# Data set of work function, density of states near the Fermi level and surface energy for films that contain indium

Each row of the table is one of 19 films that contain indium, and the columns give the work function, density of states near the Fermi level and surface energy. All values come from calculations with PBEsol, run in GPAW.

| crystal | crystal structure | film | work function (eV) | DOS within 0.2 eV of the Fermi level (states/eV per atom) | surface energy (J/m²) |
|---|---|---|---|---|---|
| Zr2InCo2(100) | P4/mbm | 10.6 Å | 3.634 | 0.79 | 1.965 |
| InFeCo2(110) | Heusler | 6.2 Å | 4.654 | 0.98 | 1.935 |
| InN(110) | rock salt | 9.8 Å | 4.469 | 0.14 | 1.762 |
| Ga3InC3(11-20) | P-6m2 | 6.9 Å | 4.518 | 0.27 | 1.488 |
| InCo2Sb(100) | P2_1 | 14.8 Å | 4.230 | 0.90 | 1.417 |
| InNi2Sb(100) | Pmn2_1 | 7.7 Å | 4.574 | 0.54 | 1.261 |
| In3NiPd(11-20) | P3m1 | 6.7 Å | 4.436 | 0.48 | 1.066 |
| InCu2Au2Sn(100) | I4mm | 4.0 Å | 4.377 | 0.45 | 1.012 |
| InCuAgSn(11-20) | P3m1 | 4.3 Å | 4.309 | 0.72 | 0.816 |
| Li3GaIn(11-20) | R3m | 6.8 Å | 3.913 | 0.44 | 0.787 |
| Li3In2(10-11) | R-3m | 7.8 Å | 3.241 | 0.42 | 0.773 |
| In2WMoAs2(100) | C2/m | 18.7 Å | 4.131 | 0.84 | 0.729 |
| MgIn(110) | P4/mmm | 18.3 Å | 3.967 | 0.42 | 0.687 |
| MgIn2(010) | C2/m | 8.7 Å | 4.001 | 0.52 | 0.678 |
| RbIn2Au4(101) | I4/mcm | 15.1 Å | 3.511 | 0.34 | 0.668 |
| In3Au2Sn(11-20) | R3m | 9.3 Å | 4.383 | 0.47 | 0.667 |
| AlInTeC(11-20) | R3m | 5.4 Å | 4.324 | 0.61 | 0.619 |
| InSn(010) | C2/m | 8.5 Å | 4.035 | 0.62 | 0.521 |
| In2SbAs(010) | Cm | 5.7 Å | 4.427 | 0.31 | 0.321 |

Of all crystals in the table, InFeCo2(110) has the highest density of states near the Fermi level (0.98 states/eV per atom) and InN(110) the lowest (0.14 states/eV per atom). Comparing the density of states near the Fermi level with the surface energy across the table, no clear pattern appears.